Table of transverse speed of sound and density for crystals of three elements

For 11 crystals of three elements we calculated transverse speed of sound and density with revPBE+D3(BJ), using CP2K 2026.2, and collected the results in the table. The mean atomic mass is fixed by the chemical formula rather than computed.

\begin{tabular}{lrrr}
\hline
crystal & transverse speed of sound (km/s) & mean atomic mass (u) & density (g/cm³) \\
\hline
Al2AsP (R3m) & 3.8 & 40 & 3.18 \\
Al3As2P (P3m1) & 3.6 & 44 & 3.40 \\
ZnGeP2 (I-42d) & 3.5 & 50 & 4.27 \\
CsPbBr3 (cubic perovskite) & 1.5 & 116 & 4.54 \\
B3SbP2 (Imm2) & 5.5 & 36 & 4.61 \\
Zn2SeS (P-4m2) & 2.4 & 60 & 4.84 \\
AlBSb2 (P-4m2) & 3.0 & 70 & 5.11 \\
B3SbAs2 (Imm2) & 4.5 & 51 & 5.75 \\
Cd4Te3Se (P-43m) & 1.4 & 114 & 5.80 \\
AlInO3 (R32) & 3.9 & 38 & 5.88 \\
MgCdO2 (P4/mmm) & 3.5 & 42 & 5.94 \\
\hline
\end{tabular}

The highest transverse speed of sound in the table belongs to B3SbP2, at 5.5 km/s. At the other end is Cd4Te3Se, with 1.4 km/s. There is a tendency for the mean atomic mass to be lower in crystals whose transverse speed of sound is higher. Compare B3SbAs2 with MgCdO2. With 4.5 km/s, B3SbAs2 has a higher transverse speed of sound than MgCdO2 (3.5 km/s), and still its mean atomic mass of 51 u is higher than that of MgCdO2, which is 42 u.